**Films with (100) faces that contain sulfur: band gap, surface energy and mean nearest-neighbour distance**

Using PBEsol in VASP, the band gap, surface energy and mean nearest-neighbour distance were calculated for 10 films with (100) faces that contain sulfur, and the results are tabulated below.

| crystal | crystal structure | film | band gap (eV) | surface energy (J/m²) | mean nearest-neighbour distance (Å) |
|---|---|---|---|---|---|
| CuSbS2(100) | Pnma | 9.0 Å | 0.32 | 0.447 | 2.33 |
| RbKS3(100) | Cmc2_1 | 11.0 Å | 1.42 | 0.274 | 2.51 |
| KCuS2(100) | Cmcm | 8.1 Å | 0.32 | 0.206 | 2.40 |
| NbS2(100) | rutile | 6.0 Å | 0.00 | -0.066 | 2.44 |
| Hg5Te4S(100) | Imm2 | 6.8 Å | 0.77 | 0.195 | 2.67 |
| Mg3TeSeS(100) | Imm2 | 10.7 Å | 2.05 | 0.456 | 2.52 |
| Pb2SeS(100) | P4/nmm | 4.3 Å | 1.60 | 0.254 | 2.76 |
| Te8S(100) | C2 | 7.4 Å | 0.78 | 0.197 | 2.70 |
| NbVS4(100) | Cmmm | 16.4 Å | 0.00 | 0.472 | 2.32 |
| CdHgS2(100) | Pca2_1 | 3.6 Å | 1.42 | 0.240 | 2.45 |

- Where the band gap is larger, the mean nearest-neighbour distance is mostly larger too.
- Compare CdHgS2(100) with Hg5Te4S(100): the band gap is 1.42 eV against 0.77 eV, so larger for CdHgS2(100), while the mean nearest-neighbour distance of CdHgS2(100) is smaller, 2.45 Å against 2.67 Å.
- Of all the entries, Pb2SeS(100) has the largest mean nearest-neighbour distance, at 2.76 Å. The smallest mean nearest-neighbour distance, 2.32 Å, is found for NbVS4(100).